For 10 crystals that contain arsenic, we calculated the longitudinal speed of sound and Young's modulus with PBE, using VASP. The results are collected in the table.

| crystal | longitudinal speed of sound (km/s) | Young's modulus (GPa) |
|---|---|---|
| Al2BAs2P (Imm2) | 6.675 | 134.85 |
| Al4SbAsP2 (R3m) | 6.101 | 98.46 |
| Al5As4P (Imm2) | 6.099 | 103.46 |
| AlGaIn2AsP3 (Pmm2) | 5.195 | 93.15 |
| Ga4SbAsP2 (Amm2) | 4.942 | 98.36 |
| Ga2InAs3 (P6_3mc) | 4.351 | 80.85 |
| LaSb2As3 (P-6m2) | 3.979 | 76.29 |
| Ga3BiAs2 (I-4m2) | 3.850 | 71.02 |
| Mg2AsI (R3m) | 2.929 | 20.33 |
| Cs3Rb2Ca2As3 (Imm2) | 2.882 | 24.97 |

The highest longitudinal speed of sound in the table belongs to Al2BAs2P and the lowest longitudinal speed of sound to Cs3Rb2Ca2As3. Crystals with a higher longitudinal speed of sound tend to have a higher Young's modulus as well.

One exception is Al4SbAsP2, whose longitudinal speed of sound of 6.101 km/s is higher than the 6.099 km/s of Al5As4P, whilst its Young's modulus, 98.46 GPa, is lower than 103.46 GPa. Averaged over the 5 crystals that contain phosphorus, the longitudinal speed of sound comes to 5.802 km/s. The other crystals average 3.598 km/s.